This table gives the maximum gap near the Fermi level and outward shift of the neighbours of 12 silicon vacancies. All values were calculated with PBE using VASP 6.6.1.

| crystal | crystal structure | defect | max. gap near the Fermi level (eV) | mean outward shift of neighbours (Å) |
|---|---|---|---|---|
| SiO2 | Ima2 | Si vacancy, cell of 35 atoms | 3.82 | -0.10 |
| Si5GeN8 | Pm | Si vacancy (site 5 of 5), cell of 27 atoms | 2.91 | 0.17 |
| Mg2SiO4 | spinel | Si vacancy, cell of 27 atoms | 2.72 | 0.68 |
| SiGeO4 | P2_12_12 | Si vacancy, cell of 23 atoms | 2.69 | 0.12 |
| SiGeN2O | Cm | Si vacancy, cell of 29 atoms | 2.28 | 0.13 |
| In2Si2O7 | C2/m | Si vacancy, cell of 32 atoms | 1.41 | 0.09 |
| Si3Ge2SnN8 | C2 | Si vacancy (site 2 of 2), cell of 27 atoms | 1.21 | 0.11 |
| Si7SnC8 | Pm | Si vacancy (site 1 of 7), cell of 31 atoms | 1.04 | 0.23 |
| SiC | R3m | Si vacancy (site 4 of 5), cell of 39 atoms | 0.89 | 0.26 |
| Si5Ge | P3m1 | Si vacancy (site 3 of 5), cell of 23 atoms | 0.69 | 0.41 |
| HfPtSi | half-Heusler | Si vacancy, cell of 23 atoms | 0.60 | 0.07 |
| Si4GeSnN8 | Pm | Si vacancy (site 3 of 4), cell of 27 atoms | 0.46 | -0.39 |

Within this set, the maximum gap near the Fermi level and the outward shift of the neighbours vary without any evident connection.